Electron affinity, ionisation energy, surface energy and band gap across films that contain tellurium

The table below has 10 films that contain tellurium in it. The columns are electron affinity, ionisation energy, surface energy and band gap. None of it is measured. It all comes from r2SCAN runs in VASP.

| crystal | crystal structure | film | electron affinity (eV) | ionisation energy (eV) | surface energy (J/m²) | band gap (eV) |
|---|---|---|---|---|---|---|
| CdPbTeSe(11-20) | R3m | 6.4 Å | 3.179 | 5.2 | 0.24 | 1.989 |
| MgZn2Te3(100) | Imm2 | 4.4 Å | 2.754 | 5.8 | 0.28 | 3.057 |
| MgPbTeSe(11-20) | R3m | 8.5 Å | 3.355 | 5.3 | 0.29 | 1.909 |
| Sc2GeTe3Se(010) | Imm2 | 14.5 Å | 4.162 | 4.6 | 0.32 | 0.469 |
| ZnTe(110) | zinc blende | 8.6 Å | 3.126 | 5.5 | 0.32 | 2.327 |
| MgTe(11-20) | wurtzite | 6.9 Å | 2.761 | 6.0 | 0.38 | 3.284 |
| Ag4TeSe(010) | Pc | 8.7 Å | 4.194 | 5.0 | 0.41 | 0.798 |
| LaBiTe2O(110) | P4/nmm | 8.5 Å | 3.966 | 4.5 | 0.43 | 0.576 |
| ZnAlSbTe(11-20) | R3m | 6.5 Å | 4.470 | 5.3 | 0.51 | 0.845 |
| TiRuTe(110) | half-Heusler | 6.4 Å | 3.797 | 4.0 | 1.40 | 0.242 |

Which crystal has the largest band gap? That's MgTe(11-20), at 3.284 eV. The smallest belongs to TiRuTe(110), at 0.242 eV. Now compare the band gap with the ionisation energy. A larger band gap mostly comes with a higher ionisation energy. The trend isn't perfect. Compare CdPbTeSe(11-20) with ZnAlSbTe(11-20). Band gap: 1.989 eV and 0.845 eV. Ionisation energy: 5.2 eV and 5.3 eV. So CdPbTeSe(11-20) has the larger band gap, but its ionisation energy is lower. There are 3 crystals here that contain magnesium. On average their band gap is 2.750 eV, against 1.035 eV for the remaining ones.